**Outward shift of the neighbours and maximum gap near the Fermi level in point defects in crystals that contain titanium, calculated values**

Below are 14 point defects in crystals that contain titanium. For each, the table gives outward shift of the neighbours and maximum gap near the Fermi level as calculated with PBEsol in the unnamed code.

<table>
<tr><th>crystal</th><th>crystal structure</th><th>defect</th><th>mean outward shift of neighbours (Å)</th><th>max. gap near the Fermi level (eV)</th></tr>
<tr><td>ZrHf2TiO8</td><td>I-4</td><td>Hf-on-Ti antisite, cell of 48 atoms</td><td>0.138</td><td>3.4</td></tr>
<tr><td>MgTiO3</td><td>–</td><td>O vacancy, sheet, cell of 29 atoms</td><td>0.744</td><td>3.1</td></tr>
<tr><td>HfTiO4</td><td>C2/m</td><td>O vacancy (site 2 of 4), cell of 35 atoms</td><td>-0.019</td><td>2.8</td></tr>
<tr><td>SrTiGeO5</td><td>P2_1/c</td><td>O vacancy (site 3 of 5), cell of 31 atoms</td><td>-0.006</td><td>2.2</td></tr>
<tr><td>ZrTi3O8</td><td>Pm</td><td>Ti vacancy (site 2 of 3), cell of 23 atoms</td><td>-0.155</td><td>2.2</td></tr>
<tr><td>SrTiO3</td><td>Amm2</td><td>O vacancy (site 1 of 2), cell of 39 atoms</td><td>0.091</td><td>2.1</td></tr>
<tr><td>ZrTiPb2O6</td><td>Pmm2</td><td>Ti-on-Pb antisite, cell of 30 atoms</td><td>-0.081</td><td>2.1</td></tr>
<tr><td>PbTiO3</td><td>P4mm</td><td>Pb-on-Ti antisite, +2% biaxial strain in the (001) plane, cell of 40 atoms</td><td>0.134</td><td>1.8</td></tr>
<tr><td>ZrTi2Pb3O9</td><td>Pmm2</td><td>Ti vacancy, cell of 29 atoms</td><td>0.189</td><td>1.7</td></tr>
<tr><td>HfTiPb2O6</td><td>P4mm</td><td>O vacancy (next to 1 Ti), cell of 39 atoms</td><td>0.353</td><td>1.5</td></tr>
<tr><td>HfTi2VO8</td><td>Pm</td><td>O vacancy (site 4 of 8), cell of 23 atoms</td><td>0.233</td><td>1.4</td></tr>
<tr><td>TiGeO4</td><td>Cmmm</td><td>O vacancy (next to 1 Ge and 2 Ti), cell of 23 atoms</td><td>-0.149</td><td>1.1</td></tr>
<tr><td>TiCdCu2S4</td><td>I-42m</td><td>Ti vacancy, cell of 31 atoms</td><td>-0.139</td><td>0.3</td></tr>
<tr><td>TiSiC2</td><td>P6_3mc</td><td>Si-on-C antisite (next to 3 Si and 1 Ti), cell of 32 atoms</td><td>0.282</td><td>0.3</td></tr>
</table>

There is no clear link between maximum gap near the Fermi level and outward shift of the neighbours here. The largest outward shift of the neighbours is that of the O vacancy in MgTiO3, at 0.744 Å. The smallest outward shift of the neighbours is that of the Ti vacancy in ZrTi3O8, at -0.155 Å.